The table below lists the mean nearest-neighbour distance and Young's modulus of 17 crystals of three elements, and every value in it was calculated with r2SCAN+D3(BJ) in the unnamed plane-wave code.

| crystal | mean nearest-neighbour distance (Å) | Young's modulus (GPa) |
|---|---|---|
| TiSiO4 (Cmmm) | 1.8161 | 406.93 |
| LiWO3 (R-3c) | 1.9578 | 252.00 |
| ScGaN2 (P3m1) | 1.9795 | 166.01 |
| GaAlN2 (R-3m) | 2.0443 | 473.82 |
| Sc2CN (P4/mmm) | 2.2806 | 296.38 |
| Sc4C3N (Pm-3m) | 2.3073 | 240.03 |
| Ga4SeS3 (Cm) | 2.3436 | 53.98 |
| Sr6GaN5 (P6_3/mcm) | 2.3465 | 83.64 |
| Zn3TeS2 (I-4m2) | 2.3931 | 81.17 |
| Ga4Te3S (Cm) | 2.4903 | 42.58 |
| Ga2TeSe (P-6m2) | 2.4956 | 45.05 |
| Ta2AsP (Pc) | 2.5402 | 308.40 |
| GaGeTe3 (P-31m) | 2.5944 | 37.37 |
| Zn3CdTe4 (P-43m) | 2.6634 | 56.16 |
| As3PTe6 (Cm) | 2.7126 | 49.20 |
| KNa2Cl3 (Immm) | 2.8045 | 35.88 |
| Bi2Se2S (R-3m) | 2.8684 | 51.98 |

There is a clear inverse trend between the Young's modulus and the mean nearest-neighbour distance. On the whole, the crystals with a higher Young's modulus show a smaller mean nearest-neighbour distance. We should not expect the rule to hold for every pair. For Ta2AsP and Ga4SeS3, the Young's modulus values are 308.40 GPa and 53.98 GPa, so Ta2AsP has the higher one, but the mean nearest-neighbour distance values are 2.5402 Å and 2.3436 Å, and the mean nearest-neighbour distance of Ta2AsP is larger.

Likewise, Zn3CdTe4 and Ga4Te3S do not follow the pattern. With 56.16 GPa, Zn3CdTe4 has the higher Young's modulus, compared with 42.58 GPa for Ga4Te3S, and yet the mean nearest-neighbour distance of Zn3CdTe4, which is 2.6634 Å, is larger than that of Ga4Te3S, which is 2.4903 Å. If we sort the table by mean nearest-neighbour distance, Bi2Se2S comes out on top with 2.8684 Å, and TiSiO4 sits at the bottom with 1.8161 Å.